We calculated the longitudinal speed of sound, volume per atom and minimum optical phonon frequency of 8 crystals that contain hafnium with MACE-MPA-0, using MACE. The results are collected in the table. The mean atomic mass needed no calculation beyond the formula.

| crystal | structure | mean atomic mass (u) | longitudinal speed of sound (km/s) | volume per atom (Å³) | min. optical phonon at Γ (cm⁻¹) |
|---|---|---|---|---|---|
| HfRu2Ge | P4/mmm | 113.3 | 5.36 | 15.3 | 126.79 |
| HfRuPb2O6 | Fm-3m | 79.0 | 5.07 | 13.6 | −110.75 |
| Zr2HfSiO8 | C222 | 43.1 | 6.68 | 13.1 | 88.30 |
| Hf2NbIrO8 | Cmm2 | 64.2 | 6.06 | 12.3 | 65.32 |
| ZrHf3N4 | P4/mmm | 85.3 | 6.07 | 11.8 | 82.05 |
| ZrHfNbN3 | Imm2 | 67.4 | 6.47 | 11.7 | 73.41 |
| ZrHf2NbO8 | R3m | 55.8 | 6.75 | 10.9 | 81.88 |
| Hf2SiGeO8 | Cmm2 | 48.8 | 6.91 | 10.6 | 101.97 |

At the top of the range for longitudinal speed of sound was Hf2SiGeO8 with 6.91 km/s. At the bottom was HfRuPb2O6 with 5.07 km/s. The longitudinal speed of sound and the volume per atom mostly moved in opposite directions: where the longitudinal speed of sound was higher, the volume per atom was usually smaller. An exception to this was found in Zr2HfSiO8 compared with ZrHf3N4: 6.68 km/s against 6.07 km/s for the longitudinal speed of sound, which is higher for Zr2HfSiO8, but 13.1 Å³ against 11.8 Å³ for the volume per atom, which is larger for Zr2HfSiO8. We split the table into the 4 crystals that contain zirconium and the rest. Their mean longitudinal speeds of sound were 6.49 km/s and 5.85 km/s. Frequencies listed as negative in the table were imaginary frequencies. Wherever one appeared, the structure was not stable in the form that was calculated. These calculations said nothing about whether each crystal can be made. Some are known only on paper.